Crystals of two elements: density and elastic constant C12

The density and elastic constant C12 in this table came from GFN1-xTB calculations run in tblite 0.8.0, one for each of the 15 crystals of two elements.

\begin{tabular}{lrrr}
\hline
crystal & structure & density (g/cm³) & C12 (GPa) \\
\hline
Pt7Sn & Fm-3m & 18.513 & 191 \\
Rh7W & Fm-3m & 13.015 & 156 \\
TaRu11 & R32 & 12.729 & 134 \\
NiRu7 & Im-3m & 10.817 & 247 \\
AlPd7 & Fm-3m & 10.400 & 133 \\
AgBr & rock salt & 6.203 & 40 \\
Ge3Sn5 & P-43m & 5.692 & 54 \\
Ge5Sn7 & P3m1 & 5.576 & 51 \\
GeSn & P-3m1 & 5.564 & 53 \\
SiSn7 & P-43m & 5.490 & 52 \\
Ge5C3 & P-43m & 5.412 & 84 \\
GeC3 & P-4m2 & 5.232 & 101 \\
SiC4 & R-3m & 3.292 & 125 \\
Si7Sn & P-4m2 & 2.840 & 40 \\
AlP & R-3m & 2.112 & 34 \\
\hline
\end{tabular}

For elastic constant C12, the range ran from 34 GPa for AlP up to 247 GPa for NiRu7. We saw density follow elastic constant C12 in the main, so that a higher elastic constant C12 usually went with a higher density. An exception we marked was SiC4. Its elastic constant C12 of 125 GPa was higher than the 40 GPa of AgBr, but its density of 3.292 g/cm³ came out lower than the 6.203 g/cm³ of AgBr.